Below are 14 crystals that contain oxygen with their density, volume per atom and formation energy, all calculated with SevenNet-0+D3(BJ) using SevenNet 0.13.0.

| crystal | density (g/cm³) | volume per atom (Å³) | formation energy (eV/atom) |
|---|---|---|---|
| TaInBiSbO8 (Cm) | 7.717 | 13.529 | -1.876 |
| SrBi2O6 (P-31m) | 6.861 | 16.178 | -1.483 |
| Sr2HfSnO6 (P4/mmm) | 6.835 | 13.811 | -2.931 |
| TeO2 (Pbca) | 5.993 | 14.741 | -1.129 |
| SrCaZr2O6 (P4/mmm) | 4.689 | 14.383 | -3.232 |
| Mg2As2O7 (C2/m) | 3.902 | 12.010 | -1.935 |
| GaTlBi2O6 (P-6m2) | 8.704 | 15.034 | -1.273 |
| YScO3 (C2/m) | 4.457 | 13.552 | -3.567 |
| Lu4NbAlO10 (Cc) | 7.357 | 13.821 | -3.355 |
| BaSrZrTiO6 (P4/n) | 5.636 | 13.554 | -3.291 |
| SnO2 (I4_1/amd) | 5.960 | 13.996 | -1.708 |
| MgAlInO4 (Imma) | 4.829 | 11.304 | -2.468 |
| ScPO4 (I4_1/amd) | 3.672 | 10.546 | -3.017 |
| Sc2ZrSiO7 (Cmc2_1) | 4.335 | 11.185 | -3.139 |

The density ranges from 3.672 g/cm³ for ScPO4 to 8.704 g/cm³ for GaTlBi2O6. As a tendency, the density is higher where the volume per atom is larger.

Compare SrCaZr2O6 and TaInBiSbO8: SrCaZr2O6 has the larger volume per atom (14.383 Å³, 13.529 Å³), but the lower density (4.689 g/cm³, 7.717 g/cm³). Compare TeO2 with Lu4NbAlO10 as well. The volume per atom of TeO2 is larger (14.741 Å³ versus 13.821 Å³), while its density is lower (5.993 g/cm³ versus 7.357 g/cm³), which is another exception. Divide the mean atomic mass (u) by the volume per atom (Å³) and multiply by 1.6605. The result is the density in g/cm³.